Below are 7 crystals of the NiAs type that contain bismuth with their formation energy, volume per atom, density and bulk modulus, each calculated with PBEsol using VASP 6.6.1.

```
crystal  formation energy (eV/atom)  volume per atom (Å³)  density (g/cm³)  bulk modulus (GPa)
CoBi                         0.1650                 18.04           12.330                 124
PtBi                        −0.2638                 22.63           14.825                 123
PdBi                        −0.3167                 22.10           11.850                 106
NiBi                        −0.0583                 18.86           11.782                 106
ThBi                        −0.5101                 33.89           10.803                  72
BiAs                         0.0781                 26.67            8.838                  66
InBi                         0.0727                 29.96            8.973                  48
```

Volume per atom and bulk modulus mostly move in opposite directions here. One exception: PtBi has a larger volume per atom than NiBi (22.63 Å³ against 18.86 Å³), while its bulk modulus is higher (123 GPa against 106 GPa).